Films with (10-10) faces: calculated work function and surface energy

Listed below are the calculated work function and surface energy of 10 films with (10-10) faces. The calculations were done with PBEsol in VASP.

```
crystal,crystal structure,film,work function (eV),surface energy (J/m²)
LiCd(10-10),R-3m,3.5 Å,3.44,0.660
InNi(10-10),P6/mmm,7.5 Å,4.20,1.291
CrFeSb2(10-10),P-3m1,3.4 Å,4.76,1.251
Si2GeC(10-10),P6_3mc,14.7 Å,4.91,0.321
LuY(10-10),R-3m,4.0 Å,3.11,1.255
Ag(10-10),hcp,12.4 Å,4.54,1.017
Cu2Ag(10-10),P-3m1,7.0 Å,4.58,1.375
Zn(10-10),hcp,6.8 Å,4.50,0.786
Al3Cu(10-10),P-3m1,4.8 Å,4.30,0.770
Pd2As(10-10),P-62m,17.3 Å,4.88,1.004
```

Among the crystals in the table, Cu2Ag(10-10) has the highest surface energy (1.375 J/m²) and Si2GeC(10-10) has the lowest surface energy (0.321 J/m²). Knowing the work function of a crystal in this set tells one little about its surface energy. The work function hardly distinguishes Si2GeC(10-10) (4.91 eV) from Pd2As(10-10) (4.88 eV), but the surface energy does: 0.321 J/m² against 1.004 J/m².